Listed below are 17 films with (11-20) faces with their surface energy, minimum direct gap, mean nearest-neighbour distance and ionisation energy. These are calculated values, obtained with LDA in SIESTA.

| crystal | crystal structure | film | surface energy (J/m²) | minimum direct gap (eV) | mean nearest-neighbour distance (Å) | ionisation energy (eV) |
|---|---|---|---|---|---|---|
| SrCdF4(11-20) | R-3m | 4.0 Å | 0.67 | 4.65 | 2.2469 | 7.23 |
| NaBiF4(11-20) | R-3m | 8.0 Å | 0.52 | 3.99 | 2.2413 | 6.49 |
| MgZnSeS(11-20) | P3m1 | 12.1 Å | 0.52 | 2.53 | 2.3714 | 6.11 |
| Zn2TeSe(11-20) | R3m | 6.2 Å | 0.50 | 1.91 | 2.4592 | 5.63 |
| ZnHgTeSe(11-20) | P3m1 | 6.4 Å | 0.31 | 1.79 | 2.5238 | 5.49 |
| ZnSnN2(11-20) | R3m | 6.8 Å | 1.62 | 0.25 | 1.9645 | 5.38 |
| InAs(11-20) | wurtzite | 8.6 Å | 0.59 | 1.17 | 2.6040 | 5.23 |
| MgPbTeSe(11-20) | R3m | 8.5 Å | 0.54 | 1.46 | 2.7061 | 5.03 |
| Ge2TeS(11-20) | R3m | 8.0 Å | 0.42 | 0.85 | 2.5524 | 4.97 |
| GaInSb2(11-20) | P3m1 | 8.9 Å | 0.50 | 1.18 | 2.6703 | 4.85 |
| GeTe(11-20) | R3m | 4.2 Å | 0.37 | 0.65 | 2.7725 | 4.63 |
| ScInN2(11-20) | P3m1 | 3.5 Å | 1.63 | 1.79 | 2.0110 | 4.59 |
| GeSn2C(11-20) | P3m1 | 3.9 Å | 0.61 | 0.25 | 2.1995 | 4.56 |
| Bi(11-20) | R-3m | 6.8 Å | 0.58 | 0.28 | 2.9326 | 4.52 |
| VTlC2(11-20) | R3m | 7.0 Å | -0.09 | 0.38 | 1.8682 | 4.16 |
| NaSnP(11-20) | P6_3mc | 5.8 Å | 0.67 | 1.07 | 2.6134 | 4.13 |
| MgSnCS(11-20) | R3m | 5.7 Å | -0.08 | 0.39 | 2.0817 | 3.66 |

I see no clear relation between the surface energy and the mean nearest-neighbour distance in this table. The mean nearest-neighbour distance is largest for Bi(11-20) and smallest for VTlC2(11-20), at 2.9326 Å and 1.8682 Å.